# Crystals of two elements: density, volume per atom and maximum atomic spin moment

Listed below are density, volume per atom and maximum atomic spin moment of 20 crystals of two elements. Every value was calculated with PBEsol using ABINIT 10.8.3.

```
crystal,structure,density (g/cm³),volume per atom (Å³),max. spin moment of an atom (μB)
CoS2,Pnnm,5.0,13.7,0.795
NiCl,rock salt,5.5,14.3,0.872
FeO,rock salt,6.3,9.5,3.541
MnGa4,Im-3m,6.6,16.8,0.576
MnN,rock salt,6.9,8.3,2.583
CrSb,NiAs type,7.4,19.6,2.561
Fe3Si,Fm-3m,7.7,10.6,2.481
MnSb,NiAs type,7.7,19.1,2.878
FeCo,CsCl type,8.7,11.0,2.764
GaFe3,Fm-3m,8.7,11.4,2.403
CoCu,R-3m,9.3,10.9,1.631
Ag6Mo,Fm-3m,9.5,18.6,2.314
MnRh,CsCl type,9.8,13.4,3.310
FePd,CsCl type,10.0,13.5,3.040
FePd,R-3m,10.2,13.3,2.880
CoRh,WC type,10.9,12.3,1.891
Fe3Pt,Cu3Au type,12.0,12.5,2.694
Mn3Pt,Cu3Au type,12.9,11.6,0.577
Ni3Pt,Cu3Au type,13.2,11.7,0.745
MnAu2,I4/mmm,15.5,16.1,3.698
```

Of the crystals in the table, MnAu2 has the largest maximum atomic spin moment, 3.698 μB, and MnGa4 the smallest maximum atomic spin moment, 0.576 μB. Across the table, the maximum atomic spin moment and the density vary without a clear connection. Taking the 3 crystals that contain platinum as one group, their mean maximum atomic spin moment is 1.339 μB, against 2.366 μB for the rest. A clear contrast appears between MnGa4 and Mn3Pt: nearly equal in maximum atomic spin moment (0.576 μB, 0.577 μB), they differ in density (6.6 g/cm³, 12.9 g/cm³).